## Minimum optical phonon frequencies of crystals that contain aluminium

The table below covers 8 crystals that contain aluminium. The minimum optical phonon frequencies in it were calculated with PET-OMAD-S, using UPET. The mean atomic mass is set by the formula alone, and the calculations don't enter into it.

| crystal | min. optical phonon at Γ (cm⁻¹) | mean atomic mass (u) |
|---|---|---|
| YScAl2N4 (Pmm2) | -169.0 | 30.48 |
| AlNi (C2/m) | 146.9 | 42.84 |
| ZnAl (WC type) | 117.3 | 46.18 |
| Zr5Al2C3 (R-3m) | 57.5 | 54.61 |
| AlGa2As3 (Imm2) | 72.0 | 65.20 |
| MgAlAg2 (Heusler) | 86.8 | 66.76 |
| ZrAlWC (P-6m2) | 65.2 | 78.51 |
| Al2W5Mo (P-4m2) | 116.4 | 133.64 |

For minimum optical phonon frequency, the two ends are AlNi at 146.9 cm⁻¹ and YScAl2N4 at -169.0 cm⁻¹. For minimum optical phonon frequency and mean atomic mass, there's no clear pattern across the table. For ZnAl and Al2W5Mo the minimum optical phonon frequency hardly differs (117.3 cm⁻¹ and 116.4 cm⁻¹), while the mean atomic mass clearly does (46.18 u and 133.64 u).

If you see a minus sign in front of a phonon frequency here, read it as an imaginary frequency. That is the sign that this form of the structure is not stable.